Calculations were carried out with GPAW 26.7.0 at the HSE06@PBE level for 13 crystals that contain barium. The minimum direct gaps obtained are listed below. A note on structures. These were relaxed with PBE before the calculations here. The mean atomic mass comes straight from the formula. It is not an output of the calculations.

| crystal | structure | minimum direct gap (eV) | mean atomic mass (u) |
|---|---|---|---|
| Ba2ZrSnO6 | Fm-3m | 5.63 | 58.1 |
| BaCaYSbO6 | F-43m | 5.16 | 48.4 |
| Ba3SrBr4O2 | Cm | 4.81 | 85.1 |
| BaPbSeS | R3m | 2.32 | 113.9 |
| BaCa2F6 | Immm | 8.84 | 36.8 |
| Ba2SnS4 | Ama2 | 3.39 | 74.5 |
| Ba2SeI2 | Ibam | 3.52 | 121.5 |
| BaPbPI | Pmm2 | 1.44 | 125.6 |
| BaSn2PbO6 | Pmm2 | 2.88 | 67.8 |
| Ba2YNbO6 | Fm-3m | 4.83 | 55.2 |
| Ba2TaBiO6 | I4/m | 3.94 | 76.1 |
| Ba4SrZr5O15 | Cmmm | 5.18 | 53.3 |
| BaHfAl2O6 | Imm2 | 5.71 | 46.6 |

- For BaCa2F6 the minimum direct gap is 8.84 eV. No crystal in the table goes above that. For BaPbPI it is 1.44 eV, and none goes below.
- Now compare minimum direct gap and mean atomic mass. Crystals with a larger minimum direct gap mostly have a lower mean atomic mass. This is a tendency, not a strict rule.
- Here is a case that breaks the rule. Ba3SrBr4O2 has a minimum direct gap of 4.81 eV, BaSn2PbO6 one of 2.88 eV. So the minimum direct gap is larger for Ba3SrBr4O2. Its mean atomic mass is 85.1 u, though, and that is higher than 67.8 u for BaSn2PbO6.
- In this table, 3 crystals contain lead. Their mean minimum direct gap is 2.21 eV. The remaining crystals average 5.10 eV.